## Table of elastic constant C12 and lattice parameter a for crystals of space group P3m1 that contain sulfur

For 11 crystals of space group P3m1 that contain sulfur, the elastic constant C12 and lattice parameter a were calculated with LDA, using CP2K, and are given below.

```
crystal    C12 (GPa)  a (Å)
Pb2SeS         62.99   4.96
ZnHgS2         55.54   3.90
SnPbCS         52.73   3.58
ZnCd2S3        51.00   3.97
Bi2SbS3        38.58   4.02
SnSeS          34.93   3.72
Ti2SeS3        32.99   3.34
Ga4TeSeS2      28.47   3.73
Al4TeSeS2      26.76   3.70
In4TeSeS2      25.61   3.99
In4TeSe2S      22.10   4.02
```

Sorting the crystals by elastic constant C12 did not bring the lattice parameters a into any clear order. A mean elastic constant C12 of 25.73 GPa was found for the 4 crystals that contain tellurium, compared with 46.97 GPa for the remaining ones. The elastic constant C12 showed no steady trend down the group in the series Al4TeSeS2 26.76 GPa, Ga4TeSeS2 28.47 GPa, In4TeSeS2 25.61 GPa.